Computed density of states near the Fermi level and Fermi velocity for crystals that contain palladium

With rSCAN in VASP, the density of states near the Fermi level and Fermi velocity were calculated for 16 crystals that contain palladium. The table collects the results. These calculations start from structures that had already been relaxed with PBEsol. Mean atomic masses are derived from the formulas and do not come from the calculations.

| crystal | structure | DOS within 0.2 eV of the Fermi level (states/eV per atom) | mean atomic mass (u) | mean Fermi velocity (×10⁵ m/s) |
|---|---|---|---|---|
| FePd2Ir | Heusler | 1.252 | 115.23 | 2.7 |
| PdPt3 | Cu3Au type | 1.618 | 172.91 | 3.3 |
| FePd2Pt | Heusler | 0.677 | 115.94 | 3.4 |
| CdPd2Pt | C2/m | 0.785 | 130.08 | 3.5 |
| CuPd3 | Cmmm | 1.024 | 95.70 | 3.5 |
| CoPd3 | P4/mmm | 0.808 | 94.55 | 3.6 |
| ZrPd2 | I4/mmm | 0.571 | 101.35 | 4.2 |
| Mn2PdPt | F-43m | 0.682 | 102.84 | 4.5 |
| Fe2PdPt | Pmmm | 0.601 | 103.30 | 4.9 |
| PdSi | I-4m2 | 0.516 | 67.25 | 7.0 |
| PdPtSi | I-4m2 | 0.406 | 109.86 | 7.2 |
| Cu3Pd | Cu3Au type | 0.353 | 74.26 | 7.4 |
| CuPdSb2 | P-3m1 | 0.373 | 103.37 | 8.1 |
| BePd2 | I4/mmm | 0.292 | 73.95 | 8.8 |
| PdGe2 | fluorite | 0.343 | 83.89 | 9.5 |
| Cu2PdSn | Heusler | 0.309 | 88.06 | 10.4 |

As a tendency, Fermi velocity drops as density of states near the Fermi level grows. Entries with a higher density of states near the Fermi level generally show a lower Fermi velocity. One exception is CoPd3: its density of states near the Fermi level is higher than that of FePd2Pt (0.808 states/eV per atom against 0.677 states/eV per atom), yet its Fermi velocity is higher, at 3.6 ×10⁵ m/s against 3.4 ×10⁵ m/s. At the top end of the density of states near the Fermi level range stands PdPt3 with 1.618 states/eV per atom. The bottom end is BePd2 with 0.292 states/eV per atom.